For 7 crystals of space group P3m1, the elastic constant C33, bulk modulus and minimum optical phonon frequency were determined by calculation. The method was PET-OMAD-S and the code was UPET.

```json
[
  {"crystal": "MgZnSe2", "C33 (GPa)": 92.76, "bulk modulus (GPa)": 53.21, "min. optical phonon at Γ (cm⁻¹)": 47.32},
  {"crystal": "In4B2Sb3P3", "C33 (GPa)": 141.34, "bulk modulus (GPa)": 65.07, "min. optical phonon at Γ (cm⁻¹)": 23.51},
  {"crystal": "Mg2BeAsP", "C33 (GPa)": 75.98, "bulk modulus (GPa)": 66.27, "min. optical phonon at Γ (cm⁻¹)": 112.53},
  {"crystal": "Si3Ge3SnC", "C33 (GPa)": 189.77, "bulk modulus (GPa)": 84.84, "min. optical phonon at Γ (cm⁻¹)": 58.10},
  {"crystal": "NbWC", "C33 (GPa)": 425.95, "bulk modulus (GPa)": 250.23, "min. optical phonon at Γ (cm⁻¹)": 130.63},
  {"crystal": "TaWC", "C33 (GPa)": 474.71, "bulk modulus (GPa)": 274.48, "min. optical phonon at Γ (cm⁻¹)": 112.61},
  {"crystal": "HfV5CN5", "C33 (GPa)": 481.80, "bulk modulus (GPa)": 289.46, "min. optical phonon at Γ (cm⁻¹)": 90.97}
]
```

- Across the table, the bulk modulus spans from 53.21 GPa in MgZnSe2 up to 289.46 GPa in HfV5CN5.
- A higher elastic constant C33 is, for the most part, accompanied by a higher bulk modulus.
- One exception is MgZnSe2 relative to Mg2BeAsP. The elastic constant C33 is 92.76 GPa for MgZnSe2 and 75.98 GPa for Mg2BeAsP, but the bulk modulus of MgZnSe2, 53.21 GPa, is lower than the 66.27 GPa of Mg2BeAsP.
- The mean bulk modulus is 224.75 GPa for the 4 crystals that contain carbon and 61.52 GPa for all others.